### Overview of longitudinal speed of sound and effective electron mass in crystals of three elements

The values of longitudinal speed of sound and effective electron mass shown here for 7 crystals of three elements come from optB88-vdW calculations carried out in CP2K 2026.2.

```
crystal,structure,longitudinal speed of sound (km/s),electron mass (mₑ)
GaAlAs2,P-4m2,5.226,0.055
Si7Ge4Sn3,Cm,5.495,0.140
SrSnO3,cubic perovskite,6.515,0.157
La2CdS4,spinel,4.338,0.225
Rb4I3Br,Pm-3m,2.463,0.344
Rb4IBr3,Pm-3m,2.640,0.363
HfGeN2,R-3m,5.740,0.709
```

There is no clear trend linking the longitudinal speed of sound to the effective electron mass in this set. The effective electron mass is largest for HfGeN2 and smallest for GaAlAs2, at 0.709 mₑ and 0.055 mₑ respectively.